Calculated maximum atomic spin moment, formation energy and volume per atom for crystals that contain oxygen

Using VASP 6.6.1 with PBE+U, the maximum atomic spin moment, formation energy and volume per atom were calculated for 9 crystals that contain oxygen. The table shows the results. The mean atomic mass follows from the chemical formula alone and did not need any calculation.

```
crystal             max. spin moment of an atom (μB)  formation energy (eV/atom)  volume per atom (Å³)  mean atomic mass (u)
Ba2VInO6 (P-3m1)                                 0.0                       −2.67                 14.35                    54
LiCrGe2O6 (C2/c)                                 2.9                       −2.23                 11.64                    30
YTlNi6O8 (Pm-3)                                  1.6                       −1.21                 11.44                    48
CaV2Mn2O7 (Cmc2_1)                               4.6                       −2.51                 11.23                    30
KVAl10O17 (Cm)                                   1.9                       −3.28                 11.19                    22
CoNi2SbO6 (R3)                                   1.8                       −1.45                 10.29                    39
CrNi6O8 (R-3m)                                   2.1                       −1.38                  9.92                    35
Co11CuO16 (P2/m)                                 2.7                       −1.34                  9.71                    35
Li5V4FeO10 (R-3m)                                4.3                       −2.38                  9.45                    23
```

In most cases, a crystal with a larger maximum atomic spin moment has a lower mean atomic mass. Compare LiCrGe2O6 with KVAl10O17. The maximum atomic spin moment of LiCrGe2O6 is larger (2.9 μB against 1.9 μB), while its mean atomic mass is higher (30 u against 22 u). Of all the crystals listed, CaV2Mn2O7 has the largest maximum atomic spin moment (4.6 μB) and Ba2VInO6 the smallest (0.0 μB).